Here we look at 8 films that contain titanium. For each one, the table gives the electron affinity and band gap, calculated with r2SCAN+D3(BJ)-ATM using the unnamed plane-wave code.

| crystal | crystal structure | film | electron affinity (eV) | band gap (eV) |
|---|---|---|---|---|
| Sr3Ca3Ti6Se4O14(100) | – | 8 Å, Se at the surface | 5.87 | 1.2 |
| Sr3Ca3Ti6S4O14(100) | – | 8 Å, S at the surface | 5.69 | 1.6 |
| TiO2(101) | I4_1/amd | 7.0 Å | 4.73 | 3.2 |
| TiZnO3(10-11) | R-3 | 16.7 Å | 3.70 | 3.2 |
| Li2TiF6(001) | P4_2/mnm | 9.1 Å | 3.67 | 5.2 |
| SrCaTi2O6(100) | – | 8 Å, O at the surface | 3.49 | 2.9 |
| SrTiO3(100) | I4/mcm | 5.6 Å | 2.16 | 3.5 |
| Sr2ZrTiO6(100) | I4/m | 5.6 Å | 1.59 | 4.1 |

There is a tendency in the table: where the electron affinity is larger, the band gap is usually smaller. It is a tendency, not a strict law, so some crystals may not follow it. One exception is given by Li2TiF6(001) and SrTiO3(100), with values of electron affinity of 3.67 eV and 2.16 eV and values of band gap of 5.2 eV and 3.5 eV. Here the crystal with the larger electron affinity, Li2TiF6(001), has the larger band gap. The electron affinity spans a range from 1.59 eV for Sr2ZrTiO6(100) up to 5.87 eV for Sr3Ca3Ti6Se4O14(100). These are the smallest and largest values in the table.